This table holds the electron affinity and minimum direct gap of 9 films with (11-20) faces. The numbers come from PBE calculations run in Quantum ESPRESSO.

| crystal | crystal structure | film | electron affinity (eV) | minimum direct gap (eV) |
|---|---|---|---|---|
| Ga3AsP2(11-20) | P3m1 | 5.9 Å | 4.81 | 0.71 |
| AlInCu2Se4(11-20) | P-3m1 | 5.9 Å | 4.50 | 1.12 |
| AlGa2P3(11-20) | P3m1 | 7.8 Å | 4.17 | 1.61 |
| ZnCd2SeS2(11-20) | P3m1 | 6.2 Å | 4.09 | 1.75 |
| AlAs(11-20) | wurtzite | 8.1 Å | 3.78 | 1.74 |
| Sc3Al2GaN6(11-20) | – | 9 Å, Ga at the surface | 2.88 | 1.12 |
| AlBN2(11-20) | P3m1 | 5.7 Å | 2.75 | 2.32 |
| MgZrO3(11-20) | R3c | 5.3 Å | 2.12 | 4.24 |
| BaCaF4(11-20) | R-3m | 4.2 Å | 1.15 | 5.73 |

- Crystals with a larger electron affinity tend to have a smaller minimum direct gap.
- Not all crystals follow it. ZnCd2SeS2(11-20) has a larger electron affinity than Sc3Al2GaN6(11-20), 4.09 eV versus 2.88 eV. Its minimum direct gap, however, is larger: 1.75 eV versus 1.12 eV.
- BaCaF4(11-20) has the largest minimum direct gap in the table, with 5.73 eV. Ga3AsP2(11-20) has the smallest minimum direct gap, with 0.71 eV.
- Take the 3 crystals that contain gallium. On average, their minimum direct gap is 1.15 eV. The other crystals average 2.82 eV.